Crystals of three elements and their calculated volume per atom, maximum zone-centre phonon frequency without LO shift and formation energy

For 10 crystals of three elements, the table gives the volume per atom, maximum zone-centre phonon frequency without LO shift and formation energy as obtained from PBEsol calculations carried out with VASP.

| crystal | volume per atom (Å³) | max. phonon at Γ, no LO shift (cm⁻¹) | formation energy (eV/atom) |
|---|---|---|---|
| Mg3Te2Se (I-4m2) | 30.804 | 294.6 | -0.939 |
| ZnHg2Se3 (P3m1) | 26.744 | 212.6 | -0.320 |
| AlAuSe2 (I-42d) | 23.848 | 344.0 | -0.436 |
| Si5Sn2C (P-42m) | 20.017 | 559.3 | 0.363 |
| SrZnO2 (R-3m) | 18.576 | 752.7 | -2.048 |
| GaIn3H12 (R-3m) | 15.546 | 1633.3 | 0.268 |
| Ti3SiN2 (Amm2) | 13.334 | 688.8 | -1.116 |
| SrTaO3 (cubic perovskite) | 13.021 | 645.6 | -2.985 |
| In3BN4 (R-3m) | 10.777 | 662.1 | 0.557 |
| KCuH3 (cubic perovskite) | 9.873 | 1005.9 | -0.015 |

The volume per atom ranges from 9.873 Å³ for KCuH3 to 30.804 Å³ for Mg3Te2Se. There is a general tendency in the table for the maximum zone-centre phonon frequency without LO shift to be lower when the volume per atom is larger. SrZnO2 and SrTaO3 go against this trend. SrZnO2 has the larger volume per atom of the two (18.576 Å³ against 13.021 Å³), yet its maximum zone-centre phonon frequency without LO shift, 752.7 cm⁻¹, is higher than that of SrTaO3, 645.6 cm⁻¹.